Crystals that contain tin: density and volume per atom

We calculate the density and volume per atom of 8 crystals that contain tin with PBE in VASP 6.6.1 and collect the values in the table below. The formula alone fixes the mean atomic mass, so it is not a calculated result.

```
crystal  structure  mean atomic mass (u)  density (g/cm³)  volume per atom (Å³)
CdSn2O3   P6_3/mcm                    66             6.93                 15.89
Zn2SnN2        R3m                    55             6.75                 13.65
TiSn     rock salt                    83             6.30                 21.96
SnH2        P6/mmm                    40             6.26                 10.67
SnSe4        P-43m                    87             5.37                 26.86
Sn4Te       P4/mmm                   120             5.24                 38.17
Ge5Sn       P4/mmm                    80             4.93                 27.07
SnC4         Im-3m                    33             4.16                 13.32
```

Crystals with a larger volume per atom mostly have a higher mean atomic mass as well. Ge5Sn breaks the pattern relative to TiSn. Its volume per atom is larger (27.07 Å³ against 21.96 Å³), and still its mean atomic mass is lower (80 u against 83 u). Sn4Te has the largest volume per atom in the table, 38.17 Å³, and SnH2 the smallest, 10.67 Å³.